**Net spin moment per atom and band gap across crystals that contain oxygen**

Here are 8 crystals that contain oxygen with their net spin moment per atom and band gap. The values come from HSEsol calculations run in VASP. These runs start from structures that PBEsol had already relaxed.

| crystal | structure | net moment per atom (μB) | band gap (eV) |
|---|---|---|---|
| Sr2MnFeO6 | P4/mmm | 0.700 | 0.000 |
| CrO2 | fluorite | 0.667 | 0.942 |
| Li2MnO2F | Cc | 0.667 | 1.959 |
| CsLiMn3O6 | C2 | 0.273 | 2.855 |
| MnGa2O4 | spinel | 0.000 | 3.041 |
| Sc2AlFeO6 | R-3 | 0.500 | 3.790 |
| Cs2NiO2 | I4/mmm | 0.400 | 3.870 |
| Cr2O3 | R-3c | 0.000 | 4.269 |

On the whole, net spin moment per atom goes down as band gap goes up: where the band gap is larger, the net spin moment per atom tends to be smaller. Compare Sc2AlFeO6 and CsLiMn3O6: Sc2AlFeO6 has a band gap of 3.790 eV and CsLiMn3O6 one of 2.855 eV, so Sc2AlFeO6 has the larger band gap. Its net spin moment per atom is larger, though: 0.500 μB for Sc2AlFeO6, 0.273 μB for CsLiMn3O6. The band gap runs from 0.000 eV for Sr2MnFeO6 up to 4.269 eV for Cr2O3.